Below are 10 point defects in crystals that contain lithium. For each one, the table gives maximum gap near the Fermi level and defect formation energy. The values come from PBEsol calculations in GPAW.

| crystal | crystal structure | defect | max. gap near the Fermi level (eV) | defect formation energy (eV) |
|---|---|---|---|---|
| NaLiAg2Cl4 | Pmm2 | Ag interstitial, cell of 33 atoms | 1.32 | 2.20 |
| SrLiTiH6 | F-43m | Ti vacancy, cell of 35 atoms | 0.28 | 4.53 |
| LiCl | Immm | Cl interstitial, +1.6% biaxial strain in the (110) plane, cell of 33 atoms | 4.26 | 2.33 |
| LiH | R-3m | Li vacancy, −2.4% biaxial strain in the (111) plane, cell of 53 atoms | 2.82 | 2.19 |
| Li2PdH4 | I4/mmm | Pd-on-Li antisite, cell of 28 atoms | 0.79 | 1.92 |
| Li2IBr | P3m1 | Br vacancy, cell of 35 atoms | 2.51 | 4.28 |
| BaLi4P2 | I4_1/amd | P interstitial, cell of 29 atoms | 0.50 | 0.47 |
| Li2S | antifluorite | Li vacancy, cell of 47 atoms | 3.28 | 1.35 |
| LiAsSe2 | C2/m | Li vacancy, cell of 31 atoms | 0.21 | 2.92 |
| LiIn2CuSe4 | I-4 | Cu vacancy, cell of 31 atoms | 0.73 | 0.91 |

The Ti vacancy in SrLiTiH6 has the highest defect formation energy, at 4.53 eV. The P interstitial in BaLi4P2 has the lowest, at 0.47 eV. Maximum gap near the Fermi level does not tell us much about defect formation energy here. There is no clear pattern. Defect energies are given for neutral defects, with atoms taken from or added to the pure elements.